We report the volume per atom, Young's modulus and band gap of 6 crystals that contain hydrogen, calculated at the r2SCAN+D3(BJ) level with VASP.

```json
[
  {"crystal": "CaH2", "structure": "fluorite", "volume per atom (Å³)": 13.0, "Young's modulus (GPa)": 81.5, "band gap (eV)": 0.5},
  {"crystal": "SrCaH4", "structure": "P4/mmm", "volume per atom (Å³)": 14.7, "Young's modulus (GPa)": 71.5, "band gap (eV)": 0.6},
  {"crystal": "SrH2", "structure": "fluorite", "volume per atom (Å³)": 16.5, "Young's modulus (GPa)": 65.4, "band gap (eV)": 1.2},
  {"crystal": "HSe", "structure": "P4_12_12", "volume per atom (Å³)": 18.2, "Young's modulus (GPa)": 13.7, "band gap (eV)": 2.7},
  {"crystal": "HS", "structure": "P4_12_12", "volume per atom (Å³)": 15.8, "Young's modulus (GPa)": 13.4, "band gap (eV)": 3.9},
  {"crystal": "HO", "structure": "P4_12_12", "volume per atom (Å³)": 7.2, "Young's modulus (GPa)": 46.3, "band gap (eV)": 4.9}
]
```

The Young's modulus and the band gap broadly move in opposite directions: where the Young's modulus is higher, the band gap is mostly smaller. HO and HSe go against this trend: HO has the higher Young's modulus of the two (46.3 GPa against 13.7 GPa), yet its band gap is larger (4.9 eV against 2.7 eV). At the two ends of the Young's modulus range sit CaH2, with 81.5 GPa, and HS, with 13.4 GPa.